For 7 crystals that contain titanium, the table gives density and volume per atom as calculated with PET-OMat-S in UPET. Unlike the other columns, the mean atomic mass comes from the formula, not from the calculations. Whether every crystal here can actually be made is not shown by these calculations. Some are known only on paper.

\begin{tabular}{lrrr}
\hline
crystal & mean atomic mass (u) & density (g/cm³) & volume per atom (Å³) \\
\hline
HfTiO4 (P4/mmm) & 48.4 & 7.89 & 10.19 \\
Hf2Ti2CrN5 (I4mm) & 57.5 & 9.12 & 10.46 \\
Sc2TiBiO6 (R3) & 44.3 & 5.78 & 12.73 \\
TiSn3O8 (C222) & 44.3 & 5.40 & 13.64 \\
Ba2HfTiO6 (Fm-3m) & 59.7 & 7.11 & 13.94 \\
TiNiPtRu (P4mm) & 100.7 & 11.90 & 14.05 \\
Ti2SiSn (Pmmm) & 60.6 & 5.81 & 17.32 \\
\hline
\end{tabular}

As a rule, a higher mean atomic mass goes with a larger volume per atom in this table. Hf2Ti2CrN5 runs against this: its mean atomic mass is higher than that of TiSn3O8 (57.5 u against 44.3 u), yet its volume per atom, 10.46 Å³, is smaller than the 13.64 Å³ of TiSn3O8. The volume per atom is largest for Ti2SiSn (17.32 Å³) and smallest for HfTiO4 (10.19 Å³).